For 8 point defects in crystals that contain oxygen, the following table gives the change in volume per atom and distance to the site's neighbours as calculated with AM05 in Quantum ESPRESSO.

| crystal | crystal structure | defect | change in volume (%) | mean distance to neighbours (Å) |
|---|---|---|---|---|
| Ba2H3NO6 | P-62m | Y-doped, cell of 24 atoms | -10.301 | 2.598 |
| GaInO3 | P6_3/mmc | 25% Al | -1.352 | 1.898 |
| PbO2 | Pa-3 | Sb-doped, cell of 24 atoms | -0.946 | 2.043 |
| MgZn2CdO4 | P3m1 | 12.5% N | -0.648 | 2.036 |
| WO3 | Cmcm | 25% Ta, +2.4% biaxial strain in the (010) plane | 0.284 | 1.987 |
| NbWO4 | Cmmm | 25% N | 1.116 | 1.985 |
| TiO2 | I4_1/amd | 25% Pd | 1.579 | 1.990 |
| BaReO3 | cubic perovskite | 25% Bi | 9.676 | 2.221 |

Of all the crystals in the table, BaReO3 with 25% Bi has the largest change in volume per atom at 9.676 %, while Y-doped Ba2H3NO6 has the smallest change in volume per atom at -10.301 %. In this table, the change in volume per atom and the distance to the site's neighbours show no clear relation to each other.